## Computed outward shift of the neighbours and defect formation energy, point defects in crystals that contain zirconium

Below are outward shift of the neighbours and defect formation energy for 7 point defects in crystals that contain zirconium. All values come from SevenNet-l3i5+D3(BJ) calculations run in SevenNet.

| crystal | crystal structure | defect | mean outward shift of neighbours (Å) | defect formation energy (eV) |
|---|---|---|---|---|
| BaZrO3 | cubic perovskite | O vacancy, cell of 39 atoms | 0.049 | 6.379 |
| ZrHfSi2O8 | I-4m2 | O vacancy (site 1 of 2), cell of 35 atoms | -0.249 | 5.628 |
| Zr3Se4S2 | P-3m1 | Se-on-Zr antisite (next to 6 Se), cell of 36 atoms | -0.019 | 4.674 |
| ZrHfPb2O6 | R3m | Pb vacancy (site 1 of 2), cell of 29 atoms | 0.205 | 4.468 |
| ZrHfSn2S8 | P3m1 | S vacancy (site 2 of 8), cell of 35 atoms | 0.019 | 1.636 |
| ZrHf3O8 | Pmmm | Zr-on-Hf antisite (site 3 of 3), cell of 24 atoms | 0.022 | 0.773 |
| ZrO2 | P4_2/nmc | O vacancy, cell of 47 atoms | 0.003 | 0.727 |

No crystal in the table exceeds the outward shift of the neighbours of the Pb vacancy in ZrHfPb2O6, 0.205 Å, and none falls below that of the O vacancy in ZrHfSi2O8, -0.249 Å. Across these crystals, the outward shift of the neighbours varies without a clear dependence on the defect formation energy.